**Calculated elastic constant C12, density, elastic constant C44 and longitudinal speed of sound across crystals of space group I-4**

We run UPET with PET-OMAD-S on 13 crystals of space group I-4 and report their calculated elastic constant C12, density, elastic constant C44 and longitudinal speed of sound in the table.

```
crystal     C12 (GPa)  density (g/cm³)  C44 (GPa)  longitudinal speed of sound (km/s)
HfHg2Se4           20            7.588      14.70                               2.249
In2HgSe4           20            6.269      23.60                               2.837
AlInCdSe4          25            5.108      24.21                               3.296
GaAgSnS4           22            4.330      25.07                               3.644
AlInHgSe4          19            5.766      25.19                               3.041
HfZnCu2S4          73            5.396      26.80                               4.490
ZnGaInSe4          33            5.408      27.16                               3.498
InTlCu2Se4         50            6.433      28.20                               3.581
BPS4                8            2.526      35.55                               5.785
Mg2GeSnP4          50            3.233      37.04                               5.506
Cd2SiGeAs4         50            5.324      37.29                               4.325
Al5AsP4            51            2.650      54.08                               7.117
Si9Sn              51            2.913      55.07                               6.926
```

Of all entries, HfHg2Se4 has the highest density, at 7.588 g/cm³, and BPS4 has the lowest, at 2.526 g/cm³. Crystals with a higher longitudinal speed of sound mostly have a lower density. An exception is HfZnCu2S4, whose longitudinal speed of sound of 4.490 km/s is higher than that of AlInCdSe4 (3.296 km/s), while its density, 5.396 g/cm³, is higher than that of AlInCdSe4, 5.108 g/cm³. Despite a similar longitudinal speed of sound, 3.644 km/s for GaAgSnS4 and 3.581 km/s for InTlCu2Se4, the two differ clearly in the density: 4.330 g/cm³ against 6.433 g/cm³.